### Effective electron mass and band gap of crystals that contain germanium from calculation

For 7 crystals that contain germanium, the effective electron mass and band gap given in the table were obtained from revTPSS calculations performed with VASP 6.6.1. Structural relaxation preceded these calculations and was done with PBEsol.

| crystal | electron mass (mₑ) | band gap (eV) |
|---|---|---|
| Si5GeN8 (I-4) | 0.62 | 3.744 |
| Si3Ge3N8 (R3) | 0.33 | 3.131 |
| Si3Ge3N8 (C2) | 0.34 | 3.059 |
| Ge3N4 (I-43d) | 0.20 | 1.993 |
| SiGeSn2O8 (I-4) | 0.21 | 1.792 |
| Si7Ge (R3m) | 0.26 | 0.483 |
| Sr2Ca2GeSn (Pmn2_1) | 0.21 | 0.341 |

Among the crystals in the table, Si5GeN8 has the largest effective electron mass (0.62 mₑ), whereas Ge3N4 has the smallest (0.20 mₑ). In general, a larger band gap goes along with a larger effective electron mass in this set. Not all pairs follow the trend. For Ge3N4, the band gap is larger than for Si7Ge (1.993 eV against 0.483 eV), while the effective electron mass of Ge3N4 (0.20 mₑ) is smaller than that of Si7Ge (0.26 mₑ). A mean effective electron mass of 0.37 mₑ is found for the 4 crystals that contain nitrogen, against 0.23 mₑ for the remaining crystals.